Results for films with (110) faces: mean nearest-neighbour distance, density of states near the Fermi level and surface energy

We calculated the mean nearest-neighbour distance, density of states near the Fermi level and surface energy of 7 films with (110) faces with PBEsol. The runs were done in Quantum ESPRESSO. The table below collects the results.

```json
[
  {"crystal": "Sn(110)", "crystal structure": "I4_1/amd", "film": "4.1 Å", "mean nearest-neighbour distance (Å)": 2.944, "DOS within 0.2 eV of the Fermi level (states/eV per atom)": 0.566, "surface energy (J/m²)": 0.56},
  {"crystal": "ReTe2(110)", "crystal structure": "Pa-3", "film": "4.6 Å", "mean nearest-neighbour distance (Å)": 2.621, "DOS within 0.2 eV of the Fermi level (states/eV per atom)": 0.824, "surface energy (J/m²)": 0.82},
  {"crystal": "InPd(110)", "crystal structure": "CsCl type", "film": "9.2 Å", "mean nearest-neighbour distance (Å)": 2.747, "DOS within 0.2 eV of the Fermi level (states/eV per atom)": 0.388, "surface energy (J/m²)": 0.93},
  {"crystal": "CoNiSi2(110)", "crystal structure": "P4/mmm", "film": "5.9 Å", "mean nearest-neighbour distance (Å)": 2.341, "DOS within 0.2 eV of the Fermi level (states/eV per atom)": 0.522, "surface energy (J/m²)": 1.03},
  {"crystal": "TiAl(110)", "crystal structure": "P4/mmm", "film": "10.0 Å", "mean nearest-neighbour distance (Å)": 2.762, "DOS within 0.2 eV of the Fermi level (states/eV per atom)": 0.865, "surface energy (J/m²)": 1.81},
  {"crystal": "TaNiSi(110)", "crystal structure": "half-Heusler", "film": "7.9 Å", "mean nearest-neighbour distance (Å)": 2.371, "DOS within 0.2 eV of the Fermi level (states/eV per atom)": 0.410, "surface energy (J/m²)": 2.08},
  {"crystal": "NbO(110)", "crystal structure": "Pm-3m", "film": "9.9 Å", "mean nearest-neighbour distance (Å)": 2.012, "DOS within 0.2 eV of the Fermi level (states/eV per atom)": 0.596, "surface energy (J/m²)": 2.73}
]
```

Crystals with a larger mean nearest-neighbour distance tend to have a lower surface energy. The trend is not strict. Compare TiAl(110) with ReTe2(110). The mean nearest-neighbour distance is larger for TiAl(110) (2.762 Å against 2.621 Å). The surface energy is higher for TiAl(110) (1.81 J/m² against 0.82 J/m²).